## The mean nearest-neighbour distance, maximum atomic spin moment, density and elastic constant C33 of crystals of two elements

Listed below are the mean nearest-neighbour distance, maximum atomic spin moment, density and elastic constant C33 of 10 crystals of two elements, each of them calculated at the rev-vdW-DF2 level with VASP 6.6.1.

```
crystal  structure  mean nearest-neighbour distance (Å)  max. spin moment of an atom (μB)  density (g/cm³)  C33 (GPa)
MnBr2         R-3m                               2.6827                               4.4             4.48         26
MnBr2    CdI2 type                               2.6830                               4.4             4.50         25
FeCl2         R-3m                               2.4498                               3.5             3.44         34
FeBr2    CdI2 type                               2.6021                               3.5             4.93         28
CoCl2         R-3m                               2.4147                               2.5             3.60         33
CoCl2    CdI2 type                               2.4143                               2.5             3.62         31
CoBr2    CdI2 type                               2.5651                               2.4             5.11         29
NiBr2    CdI2 type                               2.5335                               1.3             5.22         27
CoI2     CdI2 type                               2.6521                               0.9             6.48         26
NiO         P4/nmm                               1.9020                               0.1             5.99         54
```

Within this set, NiO has the highest elastic constant C33, at 54 GPa, whereas MnBr2 (CdI2 type) has the lowest elastic constant C33, at 25 GPa. Broadly speaking, the mean nearest-neighbour distance falls as the elastic constant C33 rises in this set, so that crystals with a higher elastic constant C33 mostly show a smaller mean nearest-neighbour distance. The comparison between FeCl2 and CoCl2 (CdI2 type) does not fit this picture. The elastic constant C33 of FeCl2 is 34 GPa, higher than the 31 GPa of CoCl2 (CdI2 type), but the mean nearest-neighbour distance of FeCl2 is larger, at 2.4498 Å compared with 2.4143 Å. The series CoCl2 (CdI2 type) 31 GPa, CoBr2 29 GPa, CoI2 26 GPa replaces one element by its heavier counterparts in the same group, and with each replacement the elastic constant C33 decreases.